The table lists the volume per atom and density of 10 crystals that contain nitrogen, calculated with MACE-MPA-0 in MACE. Unlike the other columns, the mean atomic mass follows directly from the formula.

| crystal | structure | volume per atom (Å³) | mean atomic mass (u) | density (g/cm³) |
|---|---|---|---|---|
| NbSiCN | P4/mmm | 10.7 | 37 | 5.723 |
| ScGaN2 | P-3m1 | 10.6 | 36 | 5.605 |
| Sc5In2N7 | I-4m2 | 15.1 | 39 | 4.338 |
| Ga3InN4 | I4/mmm | 10.6 | 48 | 7.427 |
| Zr2Nb3N5 | R-3m | 11.5 | 53 | 7.683 |
| HfSiGe3SnN8 | Pm | 13.7 | 47 | 5.675 |
| HfTiCrN3 | Imm2 | 10.0 | 53 | 8.854 |
| Zr3CN2 | C2/m | 12.5 | 52 | 6.966 |
| Ti2SiGeN4O2 | P1 | 15.2 | 28 | 3.112 |
| Sc6InN7 | Immm | 11.7 | 34 | 4.901 |

The volume per atom peaks at 15.2 Å³ for Ti2SiGeN4O2 and bottoms out at 10.0 Å³ for HfTiCrN3. The table shows a tendency for the volume per atom to decrease as the density increases. Zr3CN2 breaks the pattern relative to ScGaN2. Its density is higher (6.966 g/cm³ against 5.605 g/cm³), and still its volume per atom is larger (12.5 Å³ against 10.6 Å³). Although Zr3CN2 has the larger volume per atom, it is the denser crystal because its atoms are heavier on average: 52 u against 36 u for ScGaN2. Density is mean atomic mass divided by volume per atom, so the heavier atoms outweigh the extra volume. NbSiCN and HfSiGe3SnN8 have nearly the same density (5.723 g/cm³ and 5.675 g/cm³) but clearly different volumes per atom (10.7 Å³ and 13.7 Å³).